This entry gives substitution energy, distance to the site's neighbours, density of states near the Fermi level and change in volume per atom for 9 molybdenum-doped crystals. The values come from PBEsol calculations in VASP 6.6.1.

| crystal | crystal structure | defect | substitution energy (eV) | mean distance to neighbours (Å) | DOS within 0.4 eV of the Fermi level (states/eV per atom) | change in volume (%) |
|---|---|---|---|---|---|---|
| V2N3 | P-3m1 | Mo-doped, cell of 35 atoms | 1.1 | 2.059 | 0.457 | 0.999 |
| HfTi2CN2 | Imm2 | Mo-doped, cell of 30 atoms | 2.4 | 2.206 | 0.334 | 0.193 |
| TaC | rock salt | Mo-doped, cell of 32 atoms | 1.4 | 2.222 | 0.322 | -0.433 |
| OsB2 | Pmmn | Mo-doped, cell of 24 atoms | -0.9 | 2.226 | 0.197 | -0.012 |
| ZrHfCN | R3m | Mo-doped, cell of 28 atoms | 2.6 | 2.271 | 0.230 | -1.056 |
| Hf2V2SiGe | P4mm | Mo-doped, cell of 24 atoms | 0.2 | 2.592 | 0.441 | 0.612 |
| Ta5Si3 | P6_3/mcm | Mo-doped, cell of 32 atoms | 0.0 | 2.596 | 0.616 | -0.587 |
| TaSi2 | P6_422 | Mo-doped, cell of 27 atoms | 0.1 | 2.663 | 0.304 | -0.805 |
| ZrHf | WC type | Mo-doped, cell of 36 atoms | 1.2 | 3.092 | 1.060 | -1.037 |

Change in volume per atom ranges from -1.056 % for Mo-doped ZrHfCN to 0.999 % for Mo-doped V2N3. There is a tendency here. Crystals with a larger change in volume per atom usually have a smaller distance to the site's neighbours. Compare Mo-doped Hf2V2SiGe with Mo-doped TaC. Mo-doped Hf2V2SiGe has the larger change in volume per atom (0.612 % against -0.433 %), but its distance to the site's neighbours is larger (2.592 Å against 2.222 Å). Mo-doped Ta5Si3 and Mo-doped ZrHfCN do not follow the trend either. The change in volume per atom of Mo-doped Ta5Si3 (-0.587 %) is larger than that of Mo-doped ZrHfCN (-1.056 %), but the distance to the site's neighbours of Mo-doped Ta5Si3 (2.596 Å) is larger than the distance to the site's neighbours of Mo-doped ZrHfCN (2.271 Å). Similar change in volume per atom does not mean similar distance to the site's neighbours here. Mo-doped ZrHfCN and Mo-doped ZrHf have -1.056 % and -1.037 %, but 2.271 Å and 3.092 Å.

All defects are neutral. Energies refer to exchange of atoms with the pure elements.